We calculated the effective hole mass and effective electron mass of 8 crystals that contain oxygen with r2SCAN, running the calculations in VASP. The table gathers the results. Before these calculations, the crystal structures had been relaxed with a different method, PBEsol. Note the difference in origin: the mean atomic mass follows from the formula, not from the calculations.

```
crystal    structure  hole mass (mₑ)  electron mass (mₑ)  mean atomic mass (u)
ZnSiBi2O6         R3             1.3               0.561                  60.7
WO3           P2_1/c             1.8               0.472                  58.0
MgZnO2           R3m             0.9               0.288                  30.4
Zr2SiGeO8         Pm             1.8               0.558                  34.3
GeSn3O8         C2/m             1.5               0.211                  46.4
SiGe2SnO8       P2/m             1.4               0.280                  35.0
Mg2GeSnO6         R3             1.9               0.333                  33.6
KScTi2O6       I-42m             1.1               1.337                  27.6
```

Knowing the effective electron mass of a crystal in this table tells you little about its effective hole mass.